The calculations cover 10 crystals that contain silicon. They were run with rev-vdW-DF2 in CP2K. The table collects the resulting volume per atom, density and density of states near the Fermi level. The mean atomic mass follows from the formula, not from the calculations.

```
crystal        structure  volume per atom (Å³)  mean atomic mass (u)  density (g/cm³)  DOS within 0.2 eV of the Fermi level (states/eV per atom)
TiWMoSi6            Fmm2                 13.85                  55.1             6.61                                                      0.328
TiNbVSi6              P2                 13.95                  40.0             4.76                                                      0.302
TiWSi4              F222                 13.96                  57.3             6.82                                                      0.318
TiTaSi4             F222                 14.49                  56.9             6.51                                                      0.268
MoSiGe              I4mm                 14.62                  65.6             7.44                                                      0.150
PtSi               P2_13                 15.21                 111.6            12.18                                                      0.227
PdPt5SiGe2          Amm2                 15.37                 139.5            15.07                                                      0.221
Ti2SiGe             Pmmm                 15.47                  49.1             5.27                                                      0.594
Ta2Si       antifluorite                 18.28                 130.0            11.81                                                      0.641
TaSiSb            P4/nmm                 18.67                 110.3             9.81                                                      0.249
```

- The mean atomic mass and the density tend to go together. A higher mean atomic mass mostly comes with a higher density.
- TiTaSi4 and TiWMoSi6 do not fit the tendency. TiTaSi4 has a higher mean atomic mass (56.9 u, against 55.1 u for TiWMoSi6). Its density is lower all the same (6.51 g/cm³, against 6.61 g/cm³).
- The density of a crystal follows from two numbers. One is the mean atomic mass, in u. The other is the volume per atom, in Å³. Their ratio, times 1.6605, gives g/cm³.
- The mean density is 5.99 g/cm³ for the 5 crystals that contain titanium. It is 11.26 g/cm³ for the others.
- PdPt5SiGe2 has the highest density here, 15.07 g/cm³. TiNbVSi6 has the lowest, 4.76 g/cm³.